This table holds the distance to the site's neighbours and change in volume per atom for 11 vanadium-doped crystals that contain oxygen. None of it is measured: the numbers were computed with PET-OMat-S, using UPET.

| crystal | crystal structure | defect | mean distance to neighbours (Å) | change in volume (%) |
|---|---|---|---|---|
| ZrHf3O8 | I-42m | V-doped, cell of 24 atoms | 1.9018 | -0.555 |
| Ba2ZrO4 | I4/mmm | V-doped, cell of 35 atoms | 2.0060 | -1.872 |
| BaTiB2O6 | R-3 | V-doped, cell of 40 atoms | 1.9624 | -0.127 |
| BaSr2Ti3O9 | P-3m1 | V-doped, cell of 45 atoms | 1.9697 | -0.293 |
| TiNiO3 | R-3 | V-doped, cell of 40 atoms | 1.9817 | -0.225 |
| Li6Hf2O7 | C2/c | V-doped, cell of 30 atoms | 2.0018 | -3.279 |
| ZrHfSiGeO8 | I-4 | V-doped, cell of 48 atoms | 2.1465 | -1.460 |
| TiSiO4 | F-43m | V-doped, cell of 24 atoms | 1.7956 | 3.981 |
| SnSiO4 | P2 | V-doped, cell of 36 atoms | 1.8102 | -0.121 |
| ZrTiO4 | Pmn2_1 | V-doped, cell of 24 atoms | 1.9167 | -0.303 |
| SiSn6O8 | F-43m | V-doped, cell of 60 atoms | 1.7577 | 3.868 |

Where the distance to the site's neighbours is larger, the change in volume per atom is usually smaller. An exception to watch for is V-doped TiNiO3. Its distance to the site's neighbours of 1.9817 Å is above the 1.9018 Å of V-doped ZrHf3O8, and still its change in volume per atom (-0.225 %) is larger than that of V-doped ZrHf3O8 (-0.555 %).